The values in this table come from PBEsol calculations in VASP and cover the distance to the site's neighbours, density of states near the Fermi level and change in volume per atom of 16 point defects in crystals that contain aluminium.

```
crystal     crystal structure                                                               defect  mean distance to neighbours (Å)  DOS within 0.4 eV of the Fermi level (states/eV per atom)  change in volume (%)
Al3InC3                 P-6m2                                                              8.33% N                             2.03                                                      0.226                -1.008
TiTa2AlC2                P3m1                                                               25% Nb                             2.14                                                      0.335                 0.164
AlInSbP                   R3m                                                             14.3% Ge                             2.53                                                      0.134                -2.057
ZnAl4Ni                  I422                                           Cu-doped, cell of 24 atoms                             2.59                                                      0.354                 1.077
Al2Fe3Cu3                R-3m                                                             16.7% Co                             2.64                                                      0.797                -0.641
Sr2Al2GaGe               Pmm2                                           Pb-doped, cell of 24 atoms                             2.66                                                      0.378                 1.716
AlCu                   P4/mmm  Co-doped, +1.5% biaxial strain in the (001) plane, cell of 32 atoms                             2.69                                                      0.261                -1.725
VAl3                   I4/mmm                                                             11.1% Cr                             2.73                                                      0.316                -0.433
NbAl6W                   Cmmm                                           Zn-doped, cell of 32 atoms                             2.78                                                      0.274                -0.331
NbAl5                    R-3c                                           Si-doped, cell of 36 atoms                             2.82                                                      0.270                -0.614
AlGaAu                  I-4m2  Si-doped, +4.5% biaxial strain in the (001) plane, cell of 24 atoms                             2.87                                                      0.293                -0.637
Ti4AlGa3                 Pmmm                                           Pb-doped, cell of 32 atoms                             2.87                                                      0.746                 1.996
Li3Al2                   R-3m                                                             7.14% Zn                             2.89                                                      0.205                -0.686
Ta2AlC               P6_3/mmc                                           Ge-doped, cell of 32 atoms                             2.95                                                      0.335                -0.235
Sc2Al                P6_3/mmc                                                             8.33% In                             3.10                                                      1.119                 0.655
Mg2AlIn                  P2/m                                           Sn-doped, cell of 32 atoms                             3.18                                                      0.414                 1.262
```

Pb-doped Ti4AlGa3 has the largest change in volume per atom in the table, at 1.996 %, and AlInSbP with 14.3% Ge the smallest, at -2.057 %. Crystals with a larger change in volume per atom mostly have a higher density of states near the Fermi level as well. TiTa2AlC2 with 25% Nb departs from this tendency: its change in volume per atom is larger than that of Al2Fe3Cu3 with 16.7% Co (0.164 % against -0.641 %), yet its density of states near the Fermi level is lower (0.335 states/eV per atom against 0.797 states/eV per atom). A close match in change in volume per atom (-0.641 % for Al2Fe3Cu3 with 16.7% Co, -0.637 % for Si-doped AlGaAu) comes with a clear difference in density of states near the Fermi level (0.797 states/eV per atom for Al2Fe3Cu3 with 16.7% Co, 0.293 states/eV per atom for Si-doped AlGaAu). Among the 3 crystals that contain gallium, the mean change in volume per atom is 1.025 %, against -0.352 % for all other entries.